This table holds calculated minimum direct gaps for 10 crystals that contain zinc. The method is AM05, and the program is VASP 6.6.1. The geometries come from an earlier relaxation with PBE. The mean atomic mass is not a calculated result. It follows from the formula.

```
crystal,mean atomic mass (u),minimum direct gap (eV)
Mg2ZnGeO4 (R3m),31.3,2.06
ZnF2 (P4_2/mnm),34.5,3.46
ZnO (rock salt),40.7,1.98
ZnGeN2 (Pna2_1),41.5,1.65
ZnS (zinc blende),48.7,2.02
Zn6SeS5 (P3m1),52.6,1.48
Zn4SeS3 (P3m1),54.6,1.44
YZnAsO (P4/nmm),61.3,1.16
ZnCd3Se3S (Pm),83.9,0.65
ZnTe (zinc blende),96.5,1.05
```

As minimum direct gap rises, mean atomic mass mostly falls. Against this tendency, the minimum direct gap of ZnF2 exceeds that of Mg2ZnGeO4 (3.46 eV against 2.06 eV), while its mean atomic mass is higher: 34.5 u against 31.3 u.

Mean minimum direct gap: 1.19 eV for the 3 crystals that contain selenium, 1.91 eV for the rest. Of all entries, ZnF2 has the largest minimum direct gap (3.46 eV) and ZnCd3Se3S the smallest (0.65 eV).